All values in the table were calculated with SevenNet-l3i5 in SevenNet 0.13.0 and give the Poisson's ratio, elastic constant C13, density and transverse speed of sound of 14 crystals that contain barium.

| crystal | structure | Poisson's ratio | C13 (GPa) | density (g/cm³) | transverse speed of sound (km/s) |
|---|---|---|---|---|---|
| Ba2GaSbO6 | P4/mmm | 0.215 | 73.3 | 6.7 | 3.538 |
| Ba2HfGeO6 | P4/mmm | 0.229 | 90.6 | 7.5 | 3.659 |
| Ba2TaAlO6 | P4/mmm | 0.233 | 98.7 | 7.2 | 3.670 |
| Ba3HfTi2O9 | P-3m1 | 0.248 | 91.2 | 6.7 | 3.781 |
| BaSr2O3 | P-3m1 | 0.252 | 48.0 | 5.2 | 2.977 |
| BaSr2Hf3O9 | P-3m1 | 0.254 | 106.2 | 7.6 | 3.535 |
| BaHfAl2O6 | P4/mmm | 0.258 | 103.4 | 7.3 | 3.843 |
| BaCaSn2O6 | P4/mmm | 0.262 | 76.3 | 6.0 | 3.664 |
| BaTaPO2 | P4/mmm | 0.270 | 50.4 | 7.4 | 3.250 |
| Ba5Se4O | I4/mmm | 0.283 | 16.4 | 4.9 | 1.931 |
| BaFe2AsP | I4mm | 0.289 | 51.8 | 6.2 | 2.433 |
| BaPd4O8 | R-3m | 0.303 | 29.9 | 5.5 | 2.399 |
| Ba3Nb2PbO9 | P-3m1 | 0.330 | 68.8 | 6.3 | 2.435 |
| Ba2CuO2F | R-3m | 0.373 | 31.5 | 4.8 | 1.546 |

The elastic constant C13 ranges from 16.4 GPa for Ba5Se4O to 106.2 GPa for BaSr2Hf3O9. As a tendency, a higher transverse speed of sound is found together with a higher elastic constant C13. BaSr2Hf3O9 runs against this tendency: its elastic constant C13 is higher than that of Ba3HfTi2O9 (106.2 GPa vs. 91.2 GPa), but its transverse speed of sound is lower (3.535 km/s vs. 3.781 km/s). BaFe2AsP and BaSr2O3 also run counter to the trend, with elastic constant C13 values of 51.8 GPa and 48.0 GPa but transverse speed of sound values of 2.433 km/s and 2.977 km/s, respectively, i.e., a higher elastic constant C13 but a lower transverse speed of sound for BaFe2AsP. Crystals that contain hafnium (4 in the table) average 97.8 GPa in elastic constant C13, the others 54.5 GPa.